Each row of the table is one of 10 point defects in crystals that contain platinum. The columns give the distance to the site's neighbours and density of states near the Fermi level. These are results of rSCAN calculations in VASP.

```
crystal       crystal structure                                         defect  mean distance to neighbours (Å)  DOS within 0.4 eV of the Fermi level (states/eV per atom)
In2Pt              antifluorite                                         25% Sn                           2.9733                                                      0.304
Al3CuPt                   P-3m1                     Pb-doped, cell of 30 atoms                           2.9034                                                      0.206
V3Pt                      Pm-3n                                       16.7% Hf                           2.8540                                                      1.081
PtSn                  NiAs type                     Au-doped, cell of 32 atoms                           2.8025                                                      0.347
Pt2WMo                     Pmm2                                         25% Au                           2.8014                                                      0.606
NiPt3Si4                     Pm                                         25% Sb                           2.7654                                                      0.303
Pt3Rh                Cu3Au type                                       16.7% Pd                           2.7604                                                      1.555
Ni5Pt3Si2Ge2               P3m1                                       16.7% Zn                           2.6322                                                      0.370
Hg4Pt                     Im-3m                                         25% Mg                           2.6247                                                      0.190
PdPtSi2                  P2_1/m  25% Al, −2% biaxial strain in the (100) plane                           2.5977                                                      0.208
```

No crystal in the table has a distance to the site's neighbours above that of In2Pt with 25% Sn, which is 2.9733 Å. No crystal has one below that of PdPtSi2 with 25% Al, which is 2.5977 Å. For these crystals, knowing the density of states near the Fermi level does not help to guess the distance to the site's neighbours.